## A table of formation energy, Debye temperature, volume per atom and density for crystals of space group C2

Below are the formation energy, Debye temperature, volume per atom and density of 11 crystals of space group C2. None of these numbers comes from experiment. They were all calculated in UPET 0.3.1 at the PET-MAD-S 1.6 level.

\begin{tabular}{lrrrr}
\hline
crystal & formation energy (eV/atom) & elastic Debye temperature (K) & volume per atom (Å³) & density (g/cm³) \\
\hline
In2B3N5 & -0.4979 & 658 & 9.267 & 5.95 \\
Nb4AsN3 & -0.8124 & 591 & 12.671 & 8.00 \\
HfTiN2 & -1.9415 & 560 & 10.666 & 9.90 \\
Ti2WMoSi4Ge4 & -0.2833 & 534 & 14.378 & 7.49 \\
Si8Ge7C & 0.0759 & 471 & 19.540 & 3.96 \\
ZrTaSi2Ge2 & -0.4095 & 449 & 16.151 & 8.12 \\
Ta3NbAs3P & -0.7527 & 385 & 16.982 & 10.90 \\
Ta4As3P & -0.7184 & 367 & 16.899 & 12.03 \\
Ga2Cu2TeS3 & -0.6056 & 304 & 20.586 & 4.94 \\
Ga3In4As7 & -0.3932 & 268 & 25.916 & 5.46 \\
Cd2Sn2Bi3Sb & 0.0054 & 152 & 37.325 & 6.73 \\
\hline
\end{tabular}

Start with the extremes. In2B3N5 has the highest Debye temperature in the table, at 658 K. Cd2Sn2Bi3Sb has the lowest, at 152 K. A rough rule holds in this set. A higher Debye temperature tends to come with a smaller volume per atom. Treat it as a tendency only. Not every pair follows the trend. For Si8Ge7C the Debye temperature is 471 K and the volume per atom is 19.540 Å³. For Ta4As3P they are 367 K and 16.899 Å³. So Si8Ge7C has the higher Debye temperature, but its volume per atom is larger.